# Calculated minimum direct gaps of crystals that contain oxygen

Using VASP 6.6.1 at the PBEsol level, we calculated the minimum direct gaps of 7 crystals that contain oxygen. The table summarizes the results. The crystal structures were relaxed beforehand with LDA. The mean atomic mass requires no calculation, as the formula determines it.

```
crystal,structure,minimum direct gap (eV),mean atomic mass (u)
SrCaPb2O6,I-42m,0.31,63.81
MoSO6,P42_12,0.42,28.00
WMoO6,P42_12,0.59,46.97
SrTiSeO2,Pmm2,1.12,49.29
Ta2O5,Pbam,3.04,63.13
LaTaO4,P2_1/c,3.58,63.98
LiNbO3,R-3,3.90,29.57
```

No consistent trend connects the mean atomic mass with the minimum direct gap here.